Crystals of space group Pm-3m: calculated volume per atom, elastic constant C11 and elastic constant C12

For 14 crystals of space group Pm-3m, the volume per atom, elastic constant C11 and elastic constant C12 were calculated with PET-OMat-S using UPET, and the results are collected in the table.

| crystal | volume per atom (Å³) | C11 (GPa) | C12 (GPa) |
|---|---|---|---|
| La3InB | 30.3 | 64.2 | 32.29 |
| SrP6 | 28.4 | 20.9 | 25.90 |
| K3SF | 26.5 | 55.0 | 7.35 |
| Sc3GeSn | 25.3 | 177.9 | 5.38 |
| Mg3PCl3 | 20.6 | 104.2 | 29.24 |
| Sc3PbB | 20.5 | 191.3 | 28.23 |
| Si | 16.1 | 209.5 | 57.61 |
| CoRu3Si8 | 14.7 | 194.5 | 132.61 |
| CdIr3N | 14.3 | 324.5 | 186.54 |
| ScRu3C | 13.6 | 466.2 | 113.16 |
| Zr4CN3 | 12.4 | 487.4 | 110.67 |
| Co4C | 10.2 | 393.1 | 127.70 |
| NdB6 | 10.1 | 436.5 | 29.91 |
| V4C3N | 9.0 | 586.5 | 129.49 |

A larger volume per atom tended to go with a lower elastic constant C11 in this set. Comparing ScRu3C with Co4C went against the tendency: the volume per atom of ScRu3C was larger (13.6 Å³ against 10.2 Å³), yet its elastic constant C11 was higher (466.2 GPa against 393.1 GPa). Splitting the table gave a mean volume per atom of 11.3 Å³ for the 4 crystals that contain carbon and of 20.7 Å³ for the rest. The volume per atom ranged from 9.0 Å³ for V4C3N to 30.3 Å³ for La3InB, so these two crystals had the smallest and the largest volume per atom in the set.